The table holds the distance to the site's neighbours and change in volume per atom of 14 point defects in crystals that contain hafnium. All values are my own calculations with PET-OMat-S, run in UPET 0.3.1.

| crystal | crystal structure | defect | mean distance to neighbours (Å) | change in volume (%) |
|---|---|---|---|---|
| ZrHfO4 | P-4m2 | 25% Ta, +1.2% biaxial strain in the (001) plane | 1.95 | -2.037 |
| HfTi3O8 | P-4m2 | 8.33% Nb | 2.01 | 0.989 |
| HfWO5 | Pm | 5% N | 2.11 | -0.669 |
| HfGeO4 | I4_1/a | V-doped, cell of 24 atoms | 2.15 | -2.156 |
| HfTi2N3 | P-3m1 | 12.5% Mo | 2.21 | 0.316 |
| Hf5TiN6 | P-3m1 | 16.7% C | 2.22 | 1.195 |
| Ba2ZrHfO6 | P4/mmm | 16.7% F | 2.25 | 2.156 |
| HfTiN2 | Pmmn | Ge-doped, cell of 32 atoms | 2.26 | 1.685 |
| Hf5C2N3 | C2/m | 20% W | 2.27 | -2.898 |
| Zr3HfC2N2 | Cm | 12.5% S | 2.50 | 2.832 |
| HfRh3 | Cu3Au type | Zr-doped, cell of 32 atoms | 2.79 | 0.108 |
| Hf2Ag | I4/mmm | 5.56% Sc | 3.11 | 0.092 |
| ZrHfMo4 | F-43m | Ti-doped, cell of 24 atoms | 3.16 | -0.746 |
| LiYZrHf | P3m1 | 25% Ta | 3.16 | -1.837 |

There is no clear tendency linking the distance to the site's neighbours to the change in volume per atom among these crystals. I get a mean distance to the site's neighbours of 2.09 Å for the 5 crystals that contain oxygen and 2.63 Å for the remaining ones.